### Crystals that contain lanthanum and their density and volume per atom

Calculations with revPBE in SIESTA 5.4.2 gave the density and volume per atom of 16 crystals that contain lanthanum. The table shows the results. The mean atomic mass comes from the chemical formula, not from the calculations.

<table>
<tr><th>crystal</th><th>structure</th><th>density (g/cm³)</th><th>volume per atom (Å³)</th><th>mean atomic mass (u)</th></tr>
<tr><td>La5Sn3</td><td>P6_3/mcm</td><td>6.13</td><td>35.6</td><td>131.3</td></tr>
<tr><td>LaBi</td><td>CsCl type</td><td>8.33</td><td>34.7</td><td>173.9</td></tr>
<tr><td>LaHg</td><td>CsCl type</td><td>9.46</td><td>29.8</td><td>169.8</td></tr>
<tr><td>LaP</td><td>rock salt</td><td>4.98</td><td>28.3</td><td>84.9</td></tr>
<tr><td>LaAlGe</td><td>I4_1md</td><td>5.45</td><td>24.2</td><td>79.5</td></tr>
<tr><td>LaN</td><td>rock salt</td><td>6.63</td><td>19.2</td><td>76.5</td></tr>
<tr><td>LaCo2Ge2</td><td>I4/mmm</td><td>7.52</td><td>17.8</td><td>80.4</td></tr>
<tr><td>LaAgO3</td><td>cubic perovskite</td><td>6.89</td><td>14.2</td><td>59.0</td></tr>
<tr><td>NaLaZr2O6</td><td>Cmmm</td><td>5.16</td><td>14.2</td><td>44.0</td></tr>
<tr><td>NaLaHf2O6</td><td>Cmmm</td><td>7.33</td><td>13.9</td><td>61.5</td></tr>
<tr><td>LaScO3</td><td>cubic perovskite</td><td>5.59</td><td>13.8</td><td>46.4</td></tr>
<tr><td>LaTaGe2O8</td><td>I-4m2</td><td>6.17</td><td>13.3</td><td>49.4</td></tr>
<tr><td>LaNbO4</td><td>P-4m2</td><td>6.23</td><td>13.1</td><td>49.3</td></tr>
<tr><td>La2BeSnO6</td><td>R-3</td><td>6.75</td><td>12.3</td><td>50.2</td></tr>
<tr><td>LaTaSi2O8</td><td>I-4m2</td><td>5.70</td><td>12.2</td><td>42.0</td></tr>
<tr><td>LaH3</td><td>Fm-3m</td><td>5.35</td><td>11.0</td><td>35.5</td></tr>
</table>

Of all crystals here, La5Sn3 has the largest volume per atom, with 35.6 Å³. At the other end is LaH3, with 11.0 Å³. In most cases, a larger volume per atom comes with a higher mean atomic mass. NaLaZr2O6 and La2BeSnO6 break the pattern. The volume per atom is 14.2 Å³ for NaLaZr2O6 and 12.3 Å³ for La2BeSnO6. The mean atomic mass is 44.0 u for NaLaZr2O6 and 50.2 u for La2BeSnO6, so that of NaLaZr2O6 is lower. We can split the table in two. The 8 crystals that contain oxygen average 13.4 Å³ in volume per atom. The others average 25.1 Å³.

The calculations say nothing about whether these crystals can be made. Some of them exist only on paper.